Volume per atom and density of elemental crystals

Using VASP 6.6.1 and optPBE-vdW, we calculated the volume per atom and density of 14 elemental crystals, and the table that follows lists them for each crystal.

\begin{tabular}{lrrr}
\hline
crystal & structure & volume per atom (Å³) & density (g/cm³) \\
\hline
Os & hcp & 14.5 & 21.8 \\
Pt & fcc & 15.9 & 20.4 \\
W & bcc & 16.3 & 18.8 \\
Au & fcc & 18.3 & 17.9 \\
Ru & hcp & 13.9 & 12.1 \\
Pb & fcc & 32.2 & 10.7 \\
Ag & fcc & 18.0 & 10.0 \\
Ni & fcc & 11.0 & 8.9 \\
Te & R-3m & 33.7 & 6.3 \\
Ge & diamond & 24.1 & 5.0 \\
C & P6\_3/mmc & 5.8 & 3.5 \\
Si & P6/mmm & 15.5 & 3.0 \\
Si & diamond & 20.6 & 2.3 \\
Mg & hcp & 22.9 & 1.8 \\
\hline
\end{tabular}

The volume per atom is largest for Te, at 33.7 Å³, and smallest for C, at 5.8 Å³. A plot of the density against the volume per atom would show the points scattered without a clear trend. The density of a crystal follows directly from two numbers: the mean atomic mass and the volume per atom. Their quotient, taken in u per Å³ and multiplied by 1.6605, is the density in g/cm³.